Calculated density, band gap and volume per atom of crystals of space group R3m

For 10 crystals of space group R3m, we calculated density, band gap and volume per atom with r2SCAN in the unnamed code. The results are in the table.

| crystal | density (g/cm³) | band gap (eV) | volume per atom (Å³) |
|---|---|---|---|
| GaInBiSb | 6.33 | 0.00 | 33.808 |
| SiGe5Sn2 | 5.13 | 0.00 | 25.421 |
| HgGeSnO | 7.08 | 0.00 | 23.928 |
| ScInSe2 | 5.16 | 0.18 | 25.566 |
| AgAsSeS | 6.04 | 0.28 | 20.181 |
| SnC | 6.75 | 1.04 | 16.069 |
| Al2GaIn2N5 | 5.57 | 1.09 | 12.613 |
| HfSiC2 | 7.30 | 1.58 | 13.107 |
| ZnAlInO4 | 5.76 | 2.41 | 11.176 |
| Mg3ZnSiSnO8 | 4.69 | 3.02 | 10.445 |

Crystals that contain oxygen (3 of them) average 1.81 eV in band gap, the rest 0.60 eV. A larger volume per atom tends to go with a smaller band gap. Compare ScInSe2 and HgGeSnO. ScInSe2 has a larger volume per atom (25.566 Å³, against 23.928 Å³ for HgGeSnO), but a larger band gap (0.18 eV, against 0.00 eV).

Whether every crystal here can be made is not clear from these calculations. Some are hypothetical.